For 7 crystals of three elements, Fermi velocity and density of states near the Fermi level were calculated with SCAN, using VASP 6.6.1. The results are tabulated below. These calculations start from structures relaxed with PBE.

\begin{tabular}{lrrr}
\hline
crystal & structure & mean Fermi velocity (×10⁵ m/s) & DOS within 0.2 eV of the Fermi level (states/eV per atom) \\
\hline
Hg2BiCl & R3m & 3.37 & 0.2 \\
ZnSiBi2 & R3m & 5.05 & 0.3 \\
Hg2PBr & P3m1 & 6.45 & 0.3 \\
ZrMoN2 & P-6m2 & 2.65 & 0.4 \\
TiAl2Co & P4/mmm & 3.39 & 0.7 \\
TaCoMo & P3m1 & 3.98 & 0.9 \\
Ta2VMn & P2/m & 3.92 & 0.9 \\
\hline
\end{tabular}

With Fermi velocity of 3.37 ×10⁵ m/s and 3.39 ×10⁵ m/s, Hg2BiCl and TiAl2Co are near twins in that respect. In density of states near the Fermi level they differ: 0.2 states/eV per atom and 0.7 states/eV per atom. Fermi velocity and density of states near the Fermi level show no clear relation in this table.